## Crystals that contain scandium and their band gaps

We calculated the band gaps of 8 crystals that contain scandium with PBE, using FLEUR, and the results are collected in the table. The geometry of each crystal comes from an earlier relaxation with PBEsol. The mean atomic mass in the table is taken from the formula rather than from the calculations.

\begin{tabular}{lrrr}
\hline
crystal & structure & band gap (eV) & mean atomic mass (u) \\
\hline
Sc2AlIn2N5 & R3m & 1.02 & 42 \\
Sc2AlInN4 & Pmm2 & 1.27 & 36 \\
Sc4InN5 & C2/m & 0.74 & 36 \\
ScInCu2O4 & P-3m1 & 0.77 & 44 \\
ScAgTe2 & R3m & 0.16 & 102 \\
ScPtBi & half-Heusler & 0.00 & 150 \\
CaScFe4 & F-43m & 0.00 & 51 \\
ScNb3 & P2/m & 0.00 & 81 \\
\hline
\end{tabular}

The mean band gap is 0.95 eV for the 4 crystals that contain indium and 0.04 eV for all the others. As a rule, though not a strict one, the crystals with a higher mean atomic mass are those with a smaller band gap. One exception is ScAgTe2 compared with CaScFe4. Although the mean atomic mass of ScAgTe2 is higher, at 102 u against 51 u, its band gap of 0.16 eV is larger than the 0.00 eV of CaScFe4.